**Crystals that contain arsenic compared by maximum zone-centre phonon frequency without LO shift, Poisson's ratio and formation energy**

This table gives calculated maximum zone-centre phonon frequency without LO shift, Poisson's ratio and formation energy of 6 crystals that contain arsenic. The calculations were done with PW91 in SIESTA.

| crystal | max. phonon at Γ, no LO shift (cm⁻¹) | Poisson's ratio | formation energy (eV/atom) |
|---|---|---|---|
| InAs (zinc blende) | 204.21 | 0.2842 | -0.27 |
| MgCdAsCl (P-6m2) | 223.11 | 0.3398 | -0.74 |
| AlIn3BiAs3 (Amm2) | 286.31 | 0.2930 | -0.18 |
| KMgAs (P4/nmm) | 303.59 | 0.2206 | -0.77 |
| AlIn2SbAs2 (I-4m2) | 322.20 | 0.2784 | -0.26 |
| Al4As3P (Cm) | 406.89 | 0.2536 | -0.59 |

MgCdAsCl has the highest Poisson's ratio in the table (0.3398), and KMgAs has the lowest Poisson's ratio (0.2206). Maximum zone-centre phonon frequency without LO shift and Poisson's ratio mostly change in opposite directions, with higher maximum zone-centre phonon frequencies without LO shift going along with lower Poisson's ratios. The trend does not always hold. MgCdAsCl has a higher maximum zone-centre phonon frequency without LO shift than InAs (223.11 cm⁻¹ against 204.21 cm⁻¹), yet its Poisson's ratio is higher: 0.3398 compared with 0.2842.